## Exercise: mean nearest-neighbour distance and density across crystals of space group Cm

Using UPET with PET-OMAD-S, mean nearest-neighbour distance and density were computed for 6 crystals of space group Cm, and these values make up the table below. Keep in mind that the mean atomic mass follows from the formula alone.

```
crystal     mean atomic mass (u)  mean nearest-neighbour distance (Å)  density (g/cm³)
AlIn2SbAs2                 88.04                               2.5597             5.18
PtW2Si3                   107.84                               2.5657            12.78
Al3Ga2InN6                 34.94                               1.9164             5.03
Si2Ge3Sn                   65.46                               2.4282             4.64
Cd3Te2Se                  111.90                               2.7232             5.79
Zn2TeSe                    84.33                               2.4891             5.58
```

The mean nearest-neighbour distance ranges from 1.9164 Å for Al3Ga2InN6 up to 2.7232 Å for Cd3Te2Se. Without a single exception, the crystals stand in the same order whether ranked by mean nearest-neighbour distance or by mean atomic mass.